Below are the mean nearest-neighbour distance, work function and band gap of 10 films that contain tin. They were calculated, not measured. The method was r2SCAN, and the program was VASP.

| crystal | crystal structure | film | mean nearest-neighbour distance (Å) | work function (eV) | band gap (eV) |
|---|---|---|---|---|---|
| PtSn4(001) | Ccce | 9.6 Å | 2.6847 | 4.392 | 0.00 |
| BaSn3(0001) | P6_3/mmc | 8.1 Å | 3.1944 | 3.633 | 0.00 |
| Cu2PdSn(010) | P2_1/m | 6.6 Å | 2.6300 | 4.668 | 0.00 |
| WSn2(0001) | P6_222 | 7.5 Å | 2.7916 | 4.235 | 0.00 |
| SnSe(110) | rock salt | 10.5 Å | 2.8758 | 4.112 | 0.00 |
| Ni3Sn(111) | Cu3Au type | 4.2 Å | 2.4701 | 4.693 | 0.00 |
| TiRu2Sn(110) | Heusler | 4.4 Å | 2.4990 | 4.442 | 0.00 |
| PdSn4(110) | – | 8 Å, Sn at the surface | 2.6906 | 4.282 | 0.00 |
| SnAs(110) | rock salt | 8.1 Å | 2.7191 | 4.950 | 0.00 |
| BaSn5(11-20) | P6/mmm | 10.7 Å | 3.1081 | 3.854 | 0.00 |

- Sorted by mean nearest-neighbour distance, the table starts with Ni3Sn(111) at 2.4701 Å. It ends with BaSn3(0001) at 3.1944 Å.
- In most pairs of crystals, the one with the larger mean nearest-neighbour distance has the smaller work function.
- SnAs(110) does not fit this pattern when set beside TiRu2Sn(110). Its mean nearest-neighbour distance is larger, 2.7191 Å against 2.4990 Å. Its work function is larger, 4.950 eV against 4.442 eV.